## Crystals of space group P4mm: c-axis Drude plasma energy and density

The table below lists the c-axis Drude plasma energy and density of 8 crystals of space group P4mm, calculated with r2SCAN in the unnamed plane-wave code.

| crystal | c-axis Drude plasma energy (eV) | density (g/cm³) |
|---|---|---|
| ZrTaV2Ge2 | 2.4 | 9.0 |
| Ni2Ru2SiGe | 3.0 | 9.2 |
| HfTaV2Ge2 | 2.4 | 10.7 |
| NiRuSi2 | 3.6 | 7.3 |
| AlCuIrRu | 3.1 | 12.2 |
| TiTaRhRu | 5.5 | 11.9 |
| TiTaV2Ge2 | 2.6 | 8.8 |
| NbCuRhRu | 3.5 | 10.5 |

The data showed no consistent trend between the c-axis Drude plasma energy and the density. Of the entries, 4 contain germanium. Their mean c-axis Drude plasma energy was 2.6 eV, against 3.9 eV for the others.